# Table of band gaps for crystals of three elements

We calculated the band gaps of 14 crystals of three elements with TASK, using GPAW, and the results are given below. The geometries used here came from an earlier relaxation with PBEsol. The mean atomic mass came from the formula, not from the calculations.

| crystal | structure | band gap (eV) | mean atomic mass (u) |
|---|---|---|---|
| Al3BN4 | P6_3mc | 4.663 | 18.5 |
| Al7GaN8 | P3m1 | 5.002 | 23.2 |
| ScPO4 | I4_1/amd | 5.894 | 23.3 |
| SiGeO4 | I4_1md | 4.670 | 27.5 |
| Al3AsP2 | P3m1 | 2.233 | 36.3 |
| GaAlP2 | P-4m2 | 2.372 | 39.7 |
| TiSnO3 | P4mm | 1.532 | 42.9 |
| HfTiO4 | R-3m | 2.239 | 48.4 |
| PdSeS | Pca2_1 | 0.000 | 72.5 |
| AlIn2As3 | Cc | 1.592 | 80.2 |
| ZnBeTe2 | P-4m2 | 2.592 | 82.4 |
| In2AsP | P-4m2 | 1.217 | 83.9 |
| VCu3Te4 | P-43m | 0.869 | 94.0 |
| ZnPbTe2 | R3m | 1.388 | 131.9 |

Of all entries, the band gap was largest for ScPO4 (5.894 eV) and smallest for PdSeS (0.000 eV). As a tendency, crystals with a larger band gap showed a lower mean atomic mass. This did not hold for ZnBeTe2 and TiSnO3. ZnBeTe2 had a larger band gap (2.592 eV, against 1.532 eV for TiSnO3), and yet its mean atomic mass was higher: 82.4 u against 42.9 u.